Films that contain silver: calculated work function and surface energy

I calculated work function and surface energy for 11 films that contain silver with PBEsol, using Quantum ESPRESSO. The results are collected in the table below.

| crystal | crystal structure | film | work function (eV) | surface energy (J/m²) |
|---|---|---|---|---|
| In2Ag(101) | I4/mcm | 6.5 Å | 4.1 | 0.7 |
| Hf4CuAg(100) | C2/m | 17.0 Å | 4.0 | 2.8 |
| CuAg2Sb(010) | Pmn2_1 | 10.3 Å | 4.5 | 0.5 |
| NiAg(10-10) | R-3m | 5.4 Å | 4.7 | 1.5 |
| CaCoAgAs2(100) | I-4m2 | 6.2 Å | 4.1 | 0.8 |
| MgAg(110) | CsCl type | 11.6 Å | 4.2 | 1.0 |
| AgAu4(001) | C2/m | 6.1 Å | 5.1 | 1.2 |
| AgSe(110) | zinc blende | 6.2 Å | 5.7 | 0.4 |
| AgW3(010) | Cmmm | 6.6 Å | 4.8 | 2.7 |
| Ag2Pd(100) | C2/m | 4.6 Å | 4.9 | 1.2 |
| Al4Ag(10-11) | R-3m | 7.5 Å | 4.3 | 1.0 |

Comparing the surface energy with the work function, I find no consistent pattern. The largest value of work function in this set, 5.7 eV, is that of AgSe(110). The smallest, 4.0 eV, is that of Hf4CuAg(100).